PBEsol calculations in Quantum ESPRESSO supplied the density of states near the Fermi level and formation energy of the 8 crystals of space group Imma in the following table. The mean atomic mass is not a calculated result. It follows directly from the chemical formula.

\begin{tabular}{lrrr}
\hline
crystal & mean atomic mass (u) & DOS within 0.2 eV of the Fermi level (states/eV per atom) & formation energy (eV/atom) \\
\hline
Pb2C & 142.1 & 0.42 & 0.79 \\
Ge4C & 60.5 & 0.18 & 0.63 \\
FePtB2 & 68.1 & 0.54 & -0.15 \\
FePdB2 & 46.0 & 0.51 & -0.17 \\
FeNiB2 & 34.0 & 0.43 & -0.38 \\
HfVRe & 138.5 & 0.51 & -0.41 \\
SrNiPt & 113.8 & 0.81 & -0.46 \\
SrRuSe3 & 85.1 & 0.87 & -0.70 \\
\hline
\end{tabular}

The density of states near the Fermi level and the formation energy broadly run against each other: crystals whose density of states near the Fermi level is higher mostly have a lower formation energy. A departure from this is found for FePtB2 and FeNiB2. Although the density of states near the Fermi level of FePtB2 is higher (0.54 states/eV per atom versus 0.43 states/eV per atom), its formation energy is higher (−0.15 eV/atom versus −0.38 eV/atom). The highest formation energy belongs to Pb2C (0.79 eV/atom) and the lowest to SrRuSe3 (−0.70 eV/atom). Down the group the formation energy rises at each step: FeNiB2 −0.38 eV/atom, FePdB2 −0.17 eV/atom, FePtB2 −0.15 eV/atom.